**Volume per atom and bulk modulus of crystals of two elements: calculated values**

We calculated the volume per atom and bulk modulus of 13 crystals of two elements with PBEsol, running VASP, and the values are set out in the table below.

| crystal | volume per atom (Å³) | bulk modulus (GPa) |
|---|---|---|
| CoF2 (rutile) | 11.3 | 118.5 |
| Co2Ir (CdI2 type) | 11.9 | 266.9 |
| V3W (Fm-3m) | 13.6 | 228.1 |
| PdSi (Pmmn) | 13.9 | 175.1 |
| Si3C (R3m) | 14.1 | 108.8 |
| WMo (CsCl type) | 15.5 | 303.3 |
| TaAl2 (P6/mmm) | 16.0 | 146.3 |
| Nb3Si (Pm-3n) | 16.2 | 196.5 |
| MgTi (CsCl type) | 18.4 | 75.6 |
| Ag3Sb (Pmm2) | 18.8 | 95.0 |
| Cd3Pb (Cu3Au type) | 23.7 | 52.8 |
| NaSb (P4/mmm) | 25.4 | 37.4 |
| SiPb (zinc blende) | 29.6 | 46.7 |

As a tendency, the bulk modulus decreased across the table as the volume per atom increased. One exception was WMo: its volume per atom was larger than that of CoF2 (15.5 Å³ against 11.3 Å³), yet its bulk modulus, 303.3 GPa, was higher than the 118.5 GPa of CoF2. The highest bulk modulus in the table was that of WMo, 303.3 GPa, and the lowest was that of NaSb, 37.4 GPa.